The table lists the volume per atom, Debye temperature and shear modulus of 9 crystals of three elements. All values were calculated with PET-MAD-S 1.6 in UPET.

| crystal | structure | volume per atom (Å³) | elastic Debye temperature (K) | shear modulus (GPa) |
|---|---|---|---|---|
| Mg6Te5Se | P-3m1 | 25.321 | 295 | 32.47 |
| Ga3InSb4 | P3m1 | 30.425 | 234 | 26.98 |
| Cs3KCl4 | Pm-3m | 40.463 | 152 | 7.36 |
| Si3CN4 | Pm | 10.584 | 888 | 105.08 |
| InCu2Au | P4/mmm | 15.361 | 220 | 31.38 |
| ZnPtSe2 | C2/m | 20.583 | 185 | 19.51 |
| ZrAlAg | Imma | 18.041 | 392 | 67.28 |
| Zr6CN3 | R3 | 14.711 | 555 | 115.44 |
| Ru3Mo3P2 | Pm | 14.258 | 446 | 99.85 |

The volume per atom is largest for Cs3KCl4, with 40.463 Å³. It is smallest for Si3CN4, with 10.584 Å³. In most cases, a larger volume per atom goes with a lower shear modulus. The tendency fails for Mg6Te5Se and InCu2Au. Of the two, Mg6Te5Se has the larger volume per atom, with 25.321 Å³ against 15.361 Å³. But the shear modulus of Mg6Te5Se is higher: 32.47 GPa against 31.38 GPa.